## Maximum atomic spin moments in a set of crystals of space group Pmm2

The maximum atomic spin moments shown below were not measured but calculated, with LDA in GPAW, for 7 crystals of space group Pmm2. It is important to know that the atomic positions and cell shapes came from an earlier relaxation with rev-vdW-DF2. We should keep in mind that the mean atomic mass is fixed by the formula and is therefore not a calculated result.

| crystal | mean atomic mass (u) | max. spin moment of an atom (μB) |
|---|---|---|
| FeCuTeSe | 81.5 | 2.4 |
| Co2SeI2O | 77.8 | 0.9 |
| CrGaS2I2 | 73.3 | 2.7 |
| Cr2PIBr2 | 70.3 | 3.0 |
| CrGaS2Br2 | 57.6 | 2.7 |
| CrCoS2Br2 | 55.8 | 2.6 |
| TiAlSb2O6 | 41.4 | 0.4 |

The mean atomic mass and the maximum atomic spin moment do not seem to follow each other in any clear way for the crystals listed. Of all the crystals listed, Cr2PIBr2 has the largest maximum atomic spin moment (3.0 μB) and TiAlSb2O6 the smallest (0.4 μB). Among the crystals listed, 4 contain chromium. Their maximum atomic spin moment averages 2.8 μB, compared with 1.2 μB for the others.